Below are the distance to the site's neighbours and maximum gap near the Fermi level of 12 point defects in crystals that contain oxygen, each obtained from a PBE calculation in VASP 6.6.1.

| crystal | crystal structure | defect | mean distance to neighbours (Å) | max. gap near the Fermi level (eV) |
|---|---|---|---|---|
| V2Zn3O8 | Cmce | Ga-doped, cell of 26 atoms | 2.033 | 2.66 |
| GaInCu2O4 | P-3m1 | Mg-doped, cell of 32 atoms | 2.153 | 0.53 |
| WO3 | P6/mmm | 16.7% Ta | 1.977 | 0.71 |
| ZrO2 | Pnma | Hf-doped, cell of 24 atoms | 2.034 | 4.26 |
| LiLaSO | P4/nmm | 25% Hf | 2.072 | 2.40 |
| Mg2ZnCdO4 | R3m | Al-doped, cell of 32 atoms | 1.999 | 1.22 |
| CaCu2O2 | I4_1/amd | 12.5% N | 1.827 | 1.29 |
| YNbO4 | C2/c | 6.25% N | 1.965 | 2.51 |
| MgZnO2 | P3m1 | F-doped, cell of 36 atoms | 2.192 | 1.50 |
| Ba2SrTi3O9 | P3m1 | Fe-doped, cell of 30 atoms | 1.869 | 0.81 |
| BaTiO3 | Amm2 | 8.33% Cl, +0.5% biaxial strain in the (001) plane | 2.407 | 1.90 |
| AlInCu2O4 | C2/m | Hg-doped, cell of 32 atoms | 2.413 | 0.72 |

In this set, the maximum gap near the Fermi level is no guide to the distance to the site's neighbours. The maximum gap near the Fermi level of WO3 with 16.7% Ta and of Hg-doped AlInCu2O4 is almost equal, 0.71 eV against 0.72 eV. The distance to the site's neighbours is not: 1.977 Å against 2.413 Å.